Band gap and effective hole mass in a set of crystals that contain lead

The following table gives calculated values for the band gap and effective hole mass of 6 crystals that contain lead. All values come from HSE06 calculations performed in VASP. The atomic positions and cell shapes had been optimized beforehand with r2SCAN.

| crystal | structure | band gap (eV) | hole mass (mₑ) |
|---|---|---|---|
| PbCl2 | Pnma | 4.865 | 1.67 |
| Pb2SO5 | C2/m | 4.304 | 1.56 |
| Pb4TeSO10 | Cm | 2.858 | 1.50 |
| Pb2TeO5 | C2/m | 2.726 | 1.34 |
| ZnPbSe2 | Pmn2_1 | 1.852 | 0.67 |
| Pb8Te4SeS3 | R-3m | 1.016 | 0.14 |

The extremes of the effective hole mass in this set are PbCl2, at 1.67 mₑ, and Pb8Te4SeS3, at 0.14 mₑ, the former being the largest and the latter the smallest. Ordered by effective hole mass, the crystals appear in exactly the same sequence as when ordered by band gap.